The table below lists the maximum zone-centre phonon frequency without LO shift and shear modulus of 17 crystals that contain hafnium, all calculated with PET-OMAD-S in UPET.

```
crystal	max. phonon at Γ, no LO shift (cm⁻¹)	shear modulus (GPa)
HfCu (CsCl type)	144.0	32
HfZnCu2 (Heusler)	193.9	36
HfTiSi2Ge2 (F222)	327.6	86
HfAl (Cmcm)	390.3	82
Zr3HfSi4 (Pm)	395.1	90
HfCu4S4 (I-42m)	421.7	35
Hf3VAlSi3 (Pm)	440.7	83
ZrHfRe2Si2 (Amm2)	463.5	129
ZrHf2TaN4 (R-3m)	574.2	135
ZrHf2BC2 (P3m1)	629.7	134
ZrHf3N4 (P-6m2)	633.5	151
Zr2Hf2TiN5 (I4mm)	635.7	144
Zr2HfTi3N6 (C2/m)	638.0	150
Hf2BC (R-3m)	647.5	122
Hf6C5 (C2/m)	661.9	142
HfTiMo2C4 (C2/m)	748.0	175
Zr3Hf3Al6C10 (P-3m1)	802.4	148
```

The maximum zone-centre phonon frequency without LO shift and the shear modulus mostly rise together here. Not every pair fits. Hf6C5 has a maximum zone-centre phonon frequency without LO shift of 661.9 cm⁻¹ and ZrHf3N4 one of 633.5 cm⁻¹, so the maximum zone-centre phonon frequency without LO shift of Hf6C5 is higher, but the shear modulus of Hf6C5 is lower: 142 GPa, compared with 151 GPa for ZrHf3N4. The 3 crystals that contain copper have a mean shear modulus of 34 GPa, the others one of 126 GPa. The shear modulus spans from 32 GPa for HfCu to 175 GPa for HfTiMo2C4.